Crystals that contain nickel, Poisson's ratio, longitudinal speed of sound and density

For 11 crystals that contain nickel I calculated the Poisson's ratio, longitudinal speed of sound and density with PBE, running the calculations in VASP 6.6.1. The table lists the results. Unlike the other columns, the mean atomic mass needs no calculation beyond the formula.

```
crystal	structure	mean atomic mass (u)	Poisson's ratio	longitudinal speed of sound (km/s)	density (g/cm³)
NiCuTe2	P-3m1	94	0.352	3.9	7.9
LiNi3H4	Pm-3m	23	0.303	6.4	6.1
Ni3P2Cl2	C2/m	44	0.325	5.1	4.8
Al2NiRh	P4/mmm	54	0.306	6.3	7.0
CoNiW2	Pmmm	121	0.307	5.3	15.2
TiZnNi2	Pmmm	58	0.354	5.3	7.4
NiF2	rutile	32	0.336	5.9	4.6
Al2NiCu	P4/mmm	44	0.305	6.2	5.8
NiCu2Pt	C2/m	95	0.333	4.7	12.5
AlNi	P4/mmm	43	0.304	6.6	5.9
KNiF3	cubic perovskite	31	0.293	5.7	3.8
```

The Poisson's ratio is highest for TiZnNi2, at 0.354, and lowest for KNiF3, at 0.293. The longitudinal speed of sound and the Poisson's ratio tend to run against each other: where the longitudinal speed of sound is higher, the Poisson's ratio is mostly lower. This does not hold for Al2NiRh and KNiF3: Al2NiRh has the higher longitudinal speed of sound of the two, 6.3 km/s against 5.7 km/s, and still the higher Poisson's ratio, 0.306 against 0.293.